Films that contain niobium: surface energy, work function, density of states near the Fermi level and mean nearest-neighbour distance

For 9 films that contain niobium, the surface energy, work function, density of states near the Fermi level and mean nearest-neighbour distance were calculated with PBEsol. The calculations were run in the unnamed plane-wave code, and the results are collected in the table below.

```
crystal	crystal structure	film	surface energy (J/m²)	work function (eV)	DOS within 0.2 eV of the Fermi level (states/eV per atom)	mean nearest-neighbour distance (Å)
TiNb2Mo3(110)	P4/mmm	4.5 Å	2.7	4.545	1.51	2.5909
NbMoN2(11-20)	P-6m2	8.7 Å	2.5	4.204	0.41	2.0996
NbVO4(100)	Imm2	5.9 Å	0.5	4.173	0.37	1.8289
Nb2WCN2(010)	Amm2	4.4 Å	3.2	4.125	0.77	2.0909
TaNb3C4(11-20)	R-3m	4.7 Å	3.6	4.103	0.59	2.1603
TaNbVWO8(100)	Imm2	10.0 Å	1.2	3.997	0.46	1.9020
TiNbB2(010)	Amm2	6.5 Å	3.8	3.958	0.77	2.0278
TaNbC2(10-10)	R-3m	3.6 Å	3.1	3.757	0.49	2.0936
YNbN2(11-20)	P6_3/mmc	6.3 Å	2.6	3.078	0.52	2.1082
```

The surface energy ranges from 0.5 J/m² for NbVO4(100) to 3.8 J/m² for TiNbB2(010). The surface energy and the density of states near the Fermi level tend to increase together.

The tendency does not hold for TaNb3C4(11-20) and TiNb2Mo3(110): TaNb3C4(11-20) has the higher surface energy, 3.6 J/m² against 2.7 J/m², but a lower density of states near the Fermi level, 0.59 states/eV per atom against 1.51 states/eV per atom. The 3 crystals that contain carbon have a mean surface energy of 3.3 J/m². For the others, the mean is 2.2 J/m².